### Table of net spin moment per atom and volume per atom for crystals of space group I-43m

Each of the 12 crystals of space group I-43m in this table has its net spin moment per atom and volume per atom given, calculated with PBE in VASP.

| crystal | net moment per atom (μB) | volume per atom (Å³) |
|---|---|---|
| YMn16Ga12 | 1.7 | 14.7 |
| Mn2Fe2Hg9 | 0.9 | 20.1 |
| Li6Zn5Fe2 | 0.3 | 14.6 |
| Zn9Fe2Hg2 | 0.3 | 15.4 |
| Na3Co4Si4 | 0.0 | 15.9 |
| Sr3Al4Fe4 | 0.6 | 21.3 |
| Cd2Ni3Si3P6 | 0.0 | 16.8 |
| Ca3Ga4Fe4 | 0.6 | 19.3 |
| Fe12Re12W5 | 0.7 | 13.9 |
| Sc4TiMn24 | 0.2 | 12.2 |
| Ni3Ge5As6 | 0.0 | 18.9 |
| Y3Zn4Fe4 | 0.6 | 18.6 |

Sorting by net spin moment per atom does not bring the volume per atom into any clear order.